The following table contains calculated values of the density of states near the Fermi level, basal-plane Drude plasma energy, density and basal-plane product of resistivity and mean free path for 8 crystals of space group P-6m2. The calculations were performed in the unnamed plane-wave code with r2SCAN.

| crystal | DOS within 0.2 eV of the Fermi level (states/eV per atom) | basal-plane Drude plasma energy (eV) | density (g/cm³) | basal-plane product of resistivity and mean free path (×10⁻¹⁶ Ω m²) |
|---|---|---|---|---|
| Pt3Ir | 1.71 | 7.1 | 21.4 | 4.5 |
| RhRu3 | 0.81 | 8.1 | 12.4 | 4.8 |
| Ru3Mo | 0.93 | 7.4 | 11.8 | 5.2 |
| TiNbCu2 | 0.98 | 4.6 | 7.6 | 8.7 |
| AlCu3 | 0.20 | 6.3 | 7.3 | 11.4 |
| TiNb2N3 | 0.38 | 3.2 | 7.3 | 15.0 |
| ZrHfN2 | 0.26 | 3.4 | 10.4 | 29.4 |
| ZrMoC2 | 0.15 | 2.6 | 7.7 | 40.7 |

A tendency is apparent: where the basal-plane product of resistivity and mean free path is larger, the basal-plane Drude plasma energy is usually lower. This does not hold for RhRu3 and Pt3Ir. The basal-plane product of resistivity and mean free path is 4.8 ×10⁻¹⁶ Ω m² for RhRu3 and 4.5 ×10⁻¹⁶ Ω m² for Pt3Ir, whereas the basal-plane Drude plasma energy is 8.1 eV for RhRu3 and 7.1 eV for Pt3Ir, so that the basal-plane Drude plasma energy of RhRu3 is higher. The basal-plane product of resistivity and mean free path ranges from 4.5 ×10⁻¹⁶ Ω m² for Pt3Ir to 40.7 ×10⁻¹⁶ Ω m² for ZrMoC2.